Band gap, electron affinity and ionisation energy of films that contain mercury

We worked through 11 films that contain mercury in VASP 6.6.1, computing the band gap, electron affinity and ionisation energy of each with HSE06, and the results went into the table below. We did not relax the structures in these runs. That had been done beforehand with PBEsol.

```json
[
  {"crystal": "MgHg2Te2S(100)", "crystal structure": "Imm2", "film": "6.7 Å", "band gap (eV)": 1.394, "electron affinity (eV)": 4.14, "ionisation energy (eV)": 5.53},
  {"crystal": "HgTe(110)", "crystal structure": "zinc blende", "film": "13.8 Å", "band gap (eV)": 0.870, "electron affinity (eV)": 4.35, "ionisation energy (eV)": 5.22},
  {"crystal": "CdHgS2(11-20)", "crystal structure": "P3m1", "film": "8.3 Å", "band gap (eV)": 2.333, "electron affinity (eV)": 4.17, "ionisation energy (eV)": 6.50},
  {"crystal": "ZnHg2Te2S(010)", "crystal structure": "Imm2", "film": "8.8 Å", "band gap (eV)": 1.284, "electron affinity (eV)": 4.01, "ionisation energy (eV)": 5.29},
  {"crystal": "Zn3Hg2SeS4(010)", "crystal structure": "Imm2", "film": "4.0 Å", "band gap (eV)": 2.442, "electron affinity (eV)": 3.34, "ionisation energy (eV)": 5.79},
  {"crystal": "CdHgTeSe(11-20)", "crystal structure": "R3m", "film": "8.9 Å", "band gap (eV)": 1.554, "electron affinity (eV)": 4.20, "ionisation energy (eV)": 5.75},
  {"crystal": "HgSe(10-10)", "crystal structure": "wurtzite", "film": "15.1 Å", "band gap (eV)": 0.767, "electron affinity (eV)": 4.94, "ionisation energy (eV)": 5.71},
  {"crystal": "ZnHgS2(11-20)", "crystal structure": "–", "film": "8 Å, S at the surface", "band gap (eV)": 2.428, "electron affinity (eV)": 4.05, "ionisation energy (eV)": 6.48},
  {"crystal": "Mg3Hg2SeS4(11-20)", "crystal structure": "R3m", "film": "6.2 Å", "band gap (eV)": 2.621, "electron affinity (eV)": 3.58, "ionisation energy (eV)": 6.20},
  {"crystal": "CdHg2Te3(010)", "crystal structure": "–", "film": "14 Å, Te at the surface", "band gap (eV)": 1.268, "electron affinity (eV)": 4.19, "ionisation energy (eV)": 5.46},
  {"crystal": "Ga10Hg5Te4Se6(010)", "crystal structure": "–", "film": "9 Å, Te at the surface", "band gap (eV)": 1.176, "electron affinity (eV)": 3.84, "ionisation energy (eV)": 5.02}
]
```

HgSe(10-10) stood out with the largest electron affinity of the set, 4.94 eV, and Zn3Hg2SeS4(010) with the smallest electron affinity, 3.34 eV. Crystals whose band gap was larger usually had an electron affinity that was smaller, with some exceptions. One exception was CdHgS2(11-20) against Ga10Hg5Te4Se6(010). CdHgS2(11-20) had the larger band gap (2.333 eV against 1.176 eV), yet its electron affinity was larger, 4.17 eV against 3.84 eV. CdHgTeSe(11-20) and ZnHg2Te2S(010) broke the pattern too: CdHgTeSe(11-20) had the larger band gap, 1.554 eV against 1.284 eV, yet its electron affinity was larger, 4.20 eV against 4.01 eV. With almost equal band gaps (2.442 eV for Zn3Hg2SeS4(010), 2.428 eV for ZnHgS2(11-20)), the two still differed clearly in electron affinity, 3.34 eV against 4.05 eV.